This log entry collects the band gap, effective hole mass and effective electron mass of 7 crystals of three elements, calculated at the LDA level in ABINIT. For the structures, a prior rev-vdW-DF2 relaxation was used. The column for mean atomic mass is fixed by each formula and was not calculated.

```
crystal	band gap (eV)	mean atomic mass (u)	hole mass (mₑ)	electron mass (mₑ)
InPO3 (R3m)	0.8	39	0.94	0.170
AgPO3 (R3m)	1.1	37	2.54	0.427
WMo3O8 (P-6m2)	0.5	50	0.53	0.644
NaPO3 (R3m)	2.6	20	2.20	0.579
MgSnS2 (P4mm)	0.6	52	0.71	0.346
BaSnO2 (P4/nmm)	1.6	72	1.72	0.879
WMo3S8 (P-6m2)	0.8	61	0.77	0.604
```

Sorting by effective hole mass roughly sorts by band gap as well, with a larger effective hole mass usually meaning a larger band gap. Compared with NaPO3, AgPO3 has a larger effective hole mass, 2.54 mₑ against 2.20 mₑ, and nevertheless a smaller band gap, 1.1 eV against 2.6 eV.